The table lists the maximum atomic spin moment and gap between filled and empty levels of 10 point defects in crystals that contain nitrogen, calculated with PBE in SIESTA 5.4.2. The geometries are those obtained from an earlier relaxation with LDA.

```
crystal    crystal structure                                                                    defect  max. spin moment of an atom (μB)  gap between filled and empty levels (eV)
AlBN2                  P-4m2      N vacancy, −1.2% biaxial strain in the (001) plane, cell of 63 atoms                             0.187                                       0.4
GaAlN2                  P3m1                                              Al vacancy, cell of 35 atoms                             0.657                                       0.2
Si3Ge3N8                  R3                                              Ge vacancy, cell of 27 atoms                             0.645                                       0.0
Si2N2O                Cmc2_1                                                Cl-doped, cell of 30 atoms                             0.216                                       0.5
Al2GaInN4              P-42m                                          N interstitial, cell of 33 atoms                             0.372                                       0.7
HfSi2N4                   Pm                                                                    25% Ga                             0.484                                       0.0
SiGeN2O                   Cc                                          N interstitial, cell of 31 atoms                             0.517                                       1.4
Sc2InN3                P-3m1  N interstitial, +3% biaxial strain in the (0001) plane, cell of 25 atoms                             0.355                                       0.2
Si9Ge3N16                 P1                                                 C-doped, cell of 28 atoms                             0.551                                       0.8
Al5GaN6                   Cm                                Al vacancy (site 5 of 5), cell of 35 atoms                             0.543                                       0.3
```

The maximum atomic spin moment and the gap between filled and empty levels appear to be unrelated for the crystals listed here. A mean maximum atomic spin moment of 0.571 μB is obtained for the 3 crystals that contain germanium, compared with 0.402 μB for the others.